### Table of volume per atom, minimum optical phonon frequency, maximum zone-centre phonon frequency without LO shift and density for crystals with the antifluorite structure

This entry collects the volume per atom, minimum optical phonon frequency, maximum zone-centre phonon frequency without LO shift and density of 17 crystals with the antifluorite structure. The values are results of PBE calculations performed with GPAW 26.7.0.

| crystal | volume per atom (Å³) | min. optical phonon at Γ (cm⁻¹) | max. phonon at Γ, no LO shift (cm⁻¹) | density (g/cm³) |
|---|---|---|---|---|
| Co2P | 11.5 | 298.0 | 401.1 | 7.2 |
| Be2Sn | 16.4 | 274.3 | 345.8 | 4.6 |
| Mg2Si | 21.4 | 256.3 | 274.5 | 2.0 |
| Al2Cu | 16.2 | 255.8 | 273.1 | 4.0 |
| Al2Au | 18.6 | 220.5 | 252.3 | 7.5 |
| V2Co | 14.3 | 214.1 | 243.1 | 6.2 |
| Ru2P | 14.2 | 197.4 | 351.6 | 9.1 |
| Mg2Pt | 20.6 | 192.4 | 268.4 | 6.5 |
| Fe2Ni | 13.8 | 189.3 | 267.1 | 6.8 |
| Mg2Sn | 26.2 | 184.6 | 210.4 | 3.5 |
| Mg2Pb | 27.4 | 165.9 | 197.4 | 5.2 |
| Zn2Pt | 17.7 | 153.8 | 157.8 | 10.2 |
| Mg2Bi | 30.2 | 140.2 | 149.4 | 4.7 |
| Cu2Te | 19.6 | 90.7 | 104.0 | 7.2 |
| Hg2Pt | 23.1 | 80.3 | 103.8 | 14.3 |
| Hg2Sn | 29.6 | 54.9 | 73.7 | 9.7 |
| Ag2Se | 22.3 | 38.9 | 67.8 | 7.3 |

The largest volume per atom in the table belongs to Mg2Bi (30.2 Å³). The smallest is that of Co2P (11.5 Å³). Crystals with a higher maximum zone-centre phonon frequency without LO shift tend, on the whole, to have a smaller volume per atom. Compare Mg2Si and V2Co: the maximum zone-centre phonon frequency without LO shift is higher for Mg2Si (274.5 cm⁻¹ against 243.1 cm⁻¹), whereas the volume per atom of Mg2Si is larger (21.4 Å³ against 14.3 Å³). This does not follow the tendency. The mean volume per atom is 25.2 Å³ for the 5 crystals that contain magnesium, as against 18.1 Å³ for the rest of the table.